# Minimum direct gap, birefringence and density across a set of crystals of three elements

The table lists minimum direct gap, birefringence and density for 11 crystals of three elements. All values were calculated with PBEsol in the unnamed plane-wave code.

```json
[
  {"crystal": "MgRh2O4 (spinel)", "minimum direct gap (eV)": 1.06, "birefringence, extraordinary less ordinary index": 0.00, "density (g/cm³)": 6.30},
  {"crystal": "Sr3Ta2O8 (R-3m)", "minimum direct gap (eV)": 4.16, "birefringence, extraordinary less ordinary index": 0.04, "density (g/cm³)": 6.21},
  {"crystal": "ThCs2F6 (P-62m)", "minimum direct gap (eV)": 6.46, "birefringence, extraordinary less ordinary index": 0.03, "density (g/cm³)": 5.97},
  {"crystal": "BeGeN2 (I-42d)", "minimum direct gap (eV)": 3.17, "birefringence, extraordinary less ordinary index": 0.02, "density (g/cm³)": 4.96},
  {"crystal": "Cs2SeBr6 (Fm-3m)", "minimum direct gap (eV)": 2.05, "birefringence, extraordinary less ordinary index": 0.00, "density (g/cm³)": 4.50},
  {"crystal": "Mg3BeTe4 (P-43m)", "minimum direct gap (eV)": 2.37, "birefringence, extraordinary less ordinary index": 0.00, "density (g/cm³)": 4.07},
  {"crystal": "Mg2TeSe (I-42d)", "minimum direct gap (eV)": 2.25, "birefringence, extraordinary less ordinary index": 0.00, "density (g/cm³)": 3.59},
  {"crystal": "BeCN2 (I-42d)", "minimum direct gap (eV)": 3.68, "birefringence, extraordinary less ordinary index": 0.03, "density (g/cm³)": 3.35},
  {"crystal": "Al6PN5 (P31m)", "minimum direct gap (eV)": 3.14, "birefringence, extraordinary less ordinary index": 0.09, "density (g/cm³)": 3.10},
  {"crystal": "GeSnO4 (P6_3mc)", "minimum direct gap (eV)": 2.03, "birefringence, extraordinary less ordinary index": 0.00, "density (g/cm³)": 2.87},
  {"crystal": "Li5NCl2 (R-3m)", "minimum direct gap (eV)": 2.09, "birefringence, extraordinary less ordinary index": -0.02, "density (g/cm³)": 1.87}
]
```

As a rule, the minimum direct gap is larger in crystals whose birefringence is higher. MgRh2O4 and Li5NCl2 are an example of an exception. Although the birefringence of MgRh2O4 is higher, at 0.00 against -0.02, its minimum direct gap is smaller, at 1.06 eV against 2.09 eV. Another exception is Al6PN5 compared with ThCs2F6. Al6PN5 has the higher birefringence, at 0.09 against 0.03. Its minimum direct gap is nonetheless smaller, at 3.14 eV against 6.46 eV. Consider the 3 crystals that contain magnesium. Their minimum direct gap averages 1.89 eV. The remaining crystals average 3.35 eV.